We calculated the band gap and formation energy of 11 crystals of space group Cm that contain oxygen with PBE in Quantum ESPRESSO 7.5, and the table summarizes the results. Unlike the other columns, the mean atomic mass follows from the chemical formula and needs no calculation.

| crystal | mean atomic mass (u) | band gap (eV) | formation energy (eV/atom) |
|---|---|---|---|
| CuSn5O6 | 62.76 | 0.00 | −1.11 |
| ZnGeO3 | 37.20 | 0.00 | −1.39 |
| Mn2BiSbO6 | 53.66 | 0.00 | −1.40 |
| Zn2Ga2CdGeO8 | 41.66 | 0.70 | −1.45 |
| Ca2Ir2SO5 | 57.67 | 0.00 | −1.46 |
| Mg3Zn5O8 | 32.99 | 1.71 | −1.85 |
| Lu4Te3O3 | 113.07 | 1.00 | −2.42 |
| Sc2Al2SiO8 | 23.07 | 3.53 | −2.98 |
| LaAlO3 | 42.78 | 3.01 | −3.05 |
| Y3TiO6 | 41.06 | 0.00 | −3.30 |
| LuY3O6 | 53.77 | 4.25 | −3.52 |

Crystals with a larger band gap mostly have a lower formation energy, though this is a tendency and not a strict rule. Compare Mg3Zn5O8 with Y3TiO6. Although Mg3Zn5O8 has the larger band gap (1.71 eV versus 0.00 eV), its formation energy of −1.85 eV/atom is higher than the −3.30 eV/atom of Y3TiO6.